Table of bulk modulus, elastic constant C13, Poisson's ratio and heat capacity at 300 K for crystals that contain copper

This table covers 12 crystals that contain copper. Listed are bulk modulus, elastic constant C13, Poisson's ratio and heat capacity at 300 K, calculated at the PET-OMAD-S level with UPET 0.3.1.

| crystal | structure | bulk modulus (GPa) | C13 (GPa) | Poisson's ratio | isobaric heat capacity at 300 K (J/(K·mol of atoms)) |
|---|---|---|---|---|---|
| K3Cu3P2 | R-3m | 28 | 20.60 | 0.3106 | 24.9 |
| Ba2CuBrO2 | R-3m | 43 | 29.97 | 0.3636 | 22.8 |
| AlCuTe2 | I-42d | 56 | 47.94 | 0.3321 | 23.6 |
| BaCuSF | P4/nmm | 64 | 47.52 | 0.2918 | 24.2 |
| Cu2HgSiSe4 | I-42m | 67 | 57.78 | 0.3462 | 23.5 |
| AlCuSe2 | I-42d | 70 | 60.06 | 0.3309 | 23.1 |
| CuInS2 | I-42d | 73 | 65.06 | 0.3599 | 23.0 |
| Cu2ZnSnS4 | I-42m | 76 | 65.39 | 0.3377 | 22.9 |
| Cu2HgSiS4 | I-42m | 81 | 68.73 | 0.3468 | 22.3 |
| GaCuO2 | R-3m | 162 | 102.23 | 0.3465 | 19.6 |
| AlCuO2 | R-3m | 180 | 93.31 | 0.3134 | 18.0 |
| CuW | P4/nmm | 215 | 143.43 | 0.3483 | 24.1 |

At the top of the bulk modulus range is CuW with 215 GPa. At the bottom is K3Cu3P2 with 28 GPa. Crystals with a higher elastic constant C13 mostly have a higher bulk modulus as well. The tendency does not hold for AlCuTe2 and BaCuSF. With elastic constant C13 values of 47.94 GPa and 47.52 GPa, the bulk modulus of AlCuTe2 is lower: 56 GPa against 64 GPa.